Listed below are 16 crystals that contain titanium with their mean nearest-neighbour distance and minimum direct gap, as computed with PBE+U in VASP 6.6.1.

```
crystal	structure	mean nearest-neighbour distance (Å)	minimum direct gap (eV)
Ba3Ti2SnO9	P4/mmm	2.20	2.27
HfTiPb2O6	P4/mmm	2.17	2.25
TiSnPb2O6	P4/mmm	2.17	2.20
Ti2SnPb3O9	P4/mmm	2.16	2.36
Hf3TiO8	Pm-3m	2.16	2.21
TiSnO3	cubic perovskite	2.15	1.54
SrTiO3	P4mm	2.14	2.57
HfTiPb2O6	R3m	2.09	2.92
HfTiPb2O6	P4mm	2.08	2.80
PbTiO3	Amm2	2.06	2.43
CaTiO3	P4mm	2.02	3.05
TiMnO3	R-3	1.98	2.82
BaTiAl2O6	R32	1.95	1.58
Zr2TiSiO8	I-4m2	1.81	3.72
Hf2TiSiO8	I-4m2	1.80	3.91
TiSi2SnO8	P-4m2	1.67	3.47
```

The largest and smallest values of the minimum direct gap are those of Hf2TiSiO8 (3.91 eV) and TiSnO3 (1.54 eV). A larger minimum direct gap tends to accompany a smaller mean nearest-neighbour distance, though not in every case. Contrary to this tendency, the mean nearest-neighbour distance of SrTiO3 (2.14 Å) is larger than that of BaTiAl2O6 (1.95 Å), even though the minimum direct gap of SrTiO3 (2.57 eV) is larger than that of BaTiAl2O6 (1.58 eV). Ba3Ti2SnO9 and TiSnO3 also run counter to the tendency. Although Ba3Ti2SnO9 has the larger minimum direct gap, at 2.27 eV compared with 1.54 eV, its mean nearest-neighbour distance of 2.20 Å is larger than the 2.15 Å of TiSnO3. For the 3 crystals that contain silicon, the minimum direct gap averages 3.70 eV. The remaining crystals average 2.38 eV.